## Calculated volume per atom and lattice parameter c for crystals of the NiAs type

What you see in the table are the volume per atom and lattice parameter c of 17 crystals of the NiAs type, calculated with r2SCAN using VASP.

```json
[
  {"crystal": "NiS", "volume per atom (Å³)": 13.150, "c (Å)": 5.21},
  {"crystal": "PtSi", "volume per atom (Å³)": 15.842, "c (Å)": 5.30},
  {"crystal": "BaPt", "volume per atom (Å³)": 30.437, "c (Å)": 5.46},
  {"crystal": "PdSi", "volume per atom (Å³)": 15.630, "c (Å)": 5.51},
  {"crystal": "AuBi", "volume per atom (Å³)": 25.672, "c (Å)": 5.60},
  {"crystal": "TcN", "volume per atom (Å³)": 9.581, "c (Å)": 5.66},
  {"crystal": "TiGe", "volume per atom (Å³)": 17.938, "c (Å)": 6.37},
  {"crystal": "CdS", "volume per atom (Å³)": 20.659, "c (Å)": 6.45},
  {"crystal": "CdSe", "volume per atom (Å³)": 23.349, "c (Å)": 6.67},
  {"crystal": "CdTe", "volume per atom (Å³)": 28.533, "c (Å)": 7.07},
  {"crystal": "ZrS", "volume per atom (Å³)": 17.711, "c (Å)": 7.08},
  {"crystal": "PbS", "volume per atom (Å³)": 26.747, "c (Å)": 7.31},
  {"crystal": "NaBr", "volume per atom (Å³)": 26.759, "c (Å)": 7.46},
  {"crystal": "InTe", "volume per atom (Å³)": 30.631, "c (Å)": 7.65},
  {"crystal": "SnBi", "volume per atom (Å³)": 31.770, "c (Å)": 7.70},
  {"crystal": "LaTe", "volume per atom (Å³)": 34.982, "c (Å)": 8.02},
  {"crystal": "KS", "volume per atom (Å³)": 28.526, "c (Å)": 9.21}
]
```

The volume per atom spans from 9.581 Å³ for TcN up to 34.982 Å³ for LaTe. In general, a larger volume per atom comes with a larger lattice parameter c in this table, with some exceptions. Not every pair fits. For BaPt the volume per atom is 30.437 Å³ and for ZrS it is 17.711 Å³, so BaPt is ahead there. Its lattice parameter c, however, is smaller: 5.46 Å for BaPt, 7.08 Å for ZrS.